In the table that follows, 11 crystals of space group Pmm2 that contain sulfur are listed together with their lattice parameter a and bulk modulus, as calculated with PET-MAD-S 1.6+D3(BJ) in UPET 0.3.1.

```
crystal	a (Å)	bulk modulus (GPa)
Cd4Te2SeS	4.40	46
Mg2Cd2SeS3	4.10	58
Zn2Cd2TeS3	4.04	61
Cd2Hg2SeS3	4.21	57
Cd3HgSe2S2	4.24	56
WMo3Se2S6	3.20	55
Zn2Cd2SeS3	3.97	66
Mg4Te2SeS	4.30	45
Be2Cd2SeS3	3.72	74
Mg2Cd2Te2SeS	4.35	45
Mg3CdTe2SeS	4.33	45
```

The values of the lattice parameter a extend from 3.20 Å, obtained for WMo3Se2S6, up to 4.40 Å, obtained for Cd4Te2SeS. Crystals with a higher bulk modulus tend to have a smaller lattice parameter a.

Comparison of Mg2Cd2SeS3 with WMo3Se2S6 shows a departure from this pattern. The bulk modulus of Mg2Cd2SeS3 is higher (58 GPa compared with 55 GPa), whereas its lattice parameter a is larger (4.10 Å compared with 3.20 Å). A further exception is provided by Cd4Te2SeS and Mg4Te2SeS. The higher bulk modulus is found for Cd4Te2SeS (46 GPa against 45 GPa), yet its lattice parameter a of 4.40 Å is larger than the 4.30 Å obtained for Mg4Te2SeS. Averaged over the 5 crystals that contain tellurium, the lattice parameter a amounts to 4.28 Å. For the rest of the table the corresponding mean is 3.91 Å.